We calculated the distance to the site's neighbours and substitution energy of 13 tin-doped crystals with MACE-MPA-0+D3(BJ). The runs were done in MACE 0.3.16. The table shows the results.

```
crystal      crystal structure                      defect  mean distance to neighbours (Å)  substitution energy (eV)
SbAs3Te3Se3                 P1  Sn-doped, cell of 30 atoms                           2.9708                    -0.861
Sb2Te2S                     P1  Sn-doped, cell of 30 atoms                           2.6825                    -0.342
InAlN2                    P3m1  Sn-doped, cell of 36 atoms                           2.0658                    -0.099
InSe                  P6_3/mmc  Sn-doped, cell of 32 atoms                           2.6834                     0.336
Ga4In2AsP5                  Cm  Sn-doped, cell of 24 atoms                           2.5352                     0.377
InSb                  wurtzite  Sn-doped, cell of 36 atoms                           2.8412                     0.467
InP                zinc blende  Sn-doped, cell of 32 atoms                           2.5702                     0.625
Al4TeSeS2                 P3m1  Sn-doped, cell of 32 atoms                           2.5508                     0.865
Al6As3P2N                 P31m  Sn-doped, cell of 36 atoms                           2.2081                     1.240
Al2GaInN4                  I-4  Sn-doped, cell of 32 atoms                           2.0751                     3.247
TaAlO4                  I4_1md  Sn-doped, cell of 36 atoms                           2.0615                     3.979
MgSiN2                  Pna2_1  Sn-doped, cell of 32 atoms                           2.0333                     4.011
ZnAl2O4                 spinel  Sn-doped, cell of 28 atoms                           2.0794                     4.763
```

Crystals with a larger distance to the site's neighbours mostly have a lower substitution energy. One exception is Sn-doped Al4TeSeS2. It has a larger distance to the site's neighbours than Sn-doped InAlN2 (2.5508 Å against 2.0658 Å), but a higher substitution energy (0.865 eV against -0.099 eV). Among the crystals, 3 contain antimony. On average, their distance to the site's neighbours is 2.8315 Å. The remaining crystals average 2.2863 Å.